Calculations with WC in Quantum ESPRESSO give the band gaps for the 9 crystals of space group R-3 in the table below. Before these calculations, the structures were relaxed with a different method, r2SCAN. The mean atomic mass is fixed by the composition, so it is given here without any calculation.

| crystal | mean atomic mass (u) | band gap (eV) |
|---|---|---|
| MgNi4S6 | 41.0 | 0.000 |
| KAlC2O6 | 18.6 | 4.678 |
| LiAsF6 | 24.5 | 5.641 |
| Mg3WO6 | 35.3 | 3.309 |
| BaSc2FeO6 | 37.9 | 0.000 |
| LiAlC2O6 | 15.4 | 4.671 |
| MgMn4S6 | 39.7 | 0.000 |
| Ba3WO6 | 69.2 | 3.048 |
| LiAsCl6 | 36.8 | 1.168 |

The 3 crystals that contain magnesium have a mean band gap of 1.103 eV, the others one of 3.201 eV. On the whole, the band gap is smaller where the mean atomic mass is higher, although this is a tendency and not a strict rule. Ba3WO6 and BaSc2FeO6 go against the tendency. Although the mean atomic mass of Ba3WO6 is higher (69.2 u versus 37.9 u), its band gap is larger than that of BaSc2FeO6 (3.048 eV versus 0.000 eV).